Using VASP 6.6.1 with PBE, the volume per atom and density of 15 crystals with the rock-salt structure were calculated, and they are listed in the following table. The mean atomic mass is taken from the formula, so it is not an output of the calculations.

| crystal | mean atomic mass (u) | volume per atom (Å³) | density (g/cm³) |
|---|---|---|---|
| BaCr | 95 | 41.71 | 3.8 |
| KCl | 37 | 32.49 | 1.9 |
| CdBr | 96 | 30.34 | 5.3 |
| LiSm | 79 | 29.69 | 4.4 |
| RbH | 43 | 27.60 | 2.6 |
| CeAs | 108 | 26.35 | 6.8 |
| BaO | 77 | 22.11 | 5.8 |
| HgS | 116 | 21.69 | 8.9 |
| MgSe | 52 | 20.84 | 4.1 |
| AuIr | 195 | 18.57 | 17.4 |
| PtGe | 134 | 17.71 | 12.6 |
| LiCl | 21 | 17.02 | 2.1 |
| BeSe | 44 | 14.88 | 4.9 |
| ZrH | 46 | 12.19 | 6.3 |
| BP | 21 | 10.06 | 3.4 |

Comparing the mean atomic mass with the volume per atom across the table reveals no clear pattern. Among these crystals, the volume per atom is largest for BaCr (41.71 Å³) and smallest for BP (10.06 Å³).